Calculated surface energy and mean nearest-neighbour distance of films with (0001) faces that contain titanium

Calculations with PET-MAD-S 1.6 in UPET provided the surface energy and mean nearest-neighbour distance of 6 films with (0001) faces that contain titanium, which are listed in the table below.

```
crystal       crystal structure    film  surface energy (J/m²)  mean nearest-neighbour distance (Å)
Ti3S4(0001)              P6_3/m   5.0 Å                   0.98                                2.336
Ti(0001)                 P6/mmm   3.7 Å                   2.09                                2.599
TiW2(0001)            CdI2 type  16.5 Å                   4.04                                2.656
Ti4Al3(0001)             P6_3/m   9.0 Å                   1.80                                2.721
ZrTi3(0001)            P6_3/mmc   9.4 Å                   2.08                                2.813
Ti3Sn(0001)            P6_3/mmc   7.0 Å                   1.74                                2.862
```

No clear trend connects the surface energy with the mean nearest-neighbour distance among these crystals. The largest mean nearest-neighbour distance in the table belongs to Ti3Sn(0001) (2.862 Å), the smallest to Ti3S4(0001) (2.336 Å).